# Calculated defect formation energy and maximum gap near the Fermi level of point defects in crystals that contain arsenic

The table holds calculated defect formation energy and maximum gap near the Fermi level for 15 point defects in crystals that contain arsenic. The method was PBEsol, and the program was GPAW.

```
crystal       crystal structure                                                                     defect  defect formation energy (eV)  max. gap near the Fermi level (eV)
Al3Ga2As5                   R3m                          Al-on-Ga antisite (site 1 of 2), cell of 30 atoms                         -0.25                                1.08
Al10Sb5As4P                  P1                           P-on-As antisite (site 4 of 4), cell of 40 atoms                         -0.14                                0.95
Ga2AsP                      R3m                                         As-on-P antisite, cell of 28 atoms                          0.12                                0.89
KNaMg2As2                  P4mm                                               Mg vacancy, cell of 23 atoms                          3.06                                0.87
CaSbAsO6                   P312                                          Cu interstitial, cell of 28 atoms                          3.07                                0.72
AlGa2As3                 Cmc2_1                                        Ga-on-Al antisite, cell of 24 atoms                          0.26                                0.69
Al3In3As2P4                  Cm                                  P vacancy (site 3 of 4), cell of 35 atoms                          2.66                                0.67
Al2AsP                       Cm    As vacancy, −3.6% biaxial strain in the (11-20) plane, cell of 35 atoms                          3.03                                0.60
AlGa4As5                     Cm                          As-on-Ga antisite (site 4 of 4), cell of 30 atoms                          2.02                                0.42
Al7Sb3As4                   R3m                                          As interstitial, cell of 43 atoms                          2.41                                0.39
Al2Ga3Sb3As2               Imm2                                        Sb-on-As antisite, cell of 30 atoms                          0.40                                0.39
GaAs                     Cmc2_1  H interstitial, +1% biaxial strain in the (10-10) plane, cell of 33 atoms                          1.68                                0.33
In4AsP3                    Amm2                                         P-on-As antisite, cell of 32 atoms                         -0.07                                0.32
Al5In2As7                 I-4m2                                 As vacancy (site 2 of 4), cell of 27 atoms                          2.79                                0.27
In3AsP2                   I-4m2                                         P-on-As antisite, cell of 30 atoms                         -0.05                                0.26
```

The Al-on-Ga antisite in Al3Ga2As5 has the largest maximum gap near the Fermi level in the table, 1.08 eV. The smallest maximum gap near the Fermi level belongs to the P-on-As antisite in In3AsP2, with 0.26 eV. The maximum gap near the Fermi level and the defect formation energy show no clear relation in this table. Take the 4 crystals that contain indium. Their maximum gap near the Fermi level is 0.38 eV on average. The remaining crystals average 0.67 eV. The defects are neutral. Their energies are for atoms exchanged with the pure elements.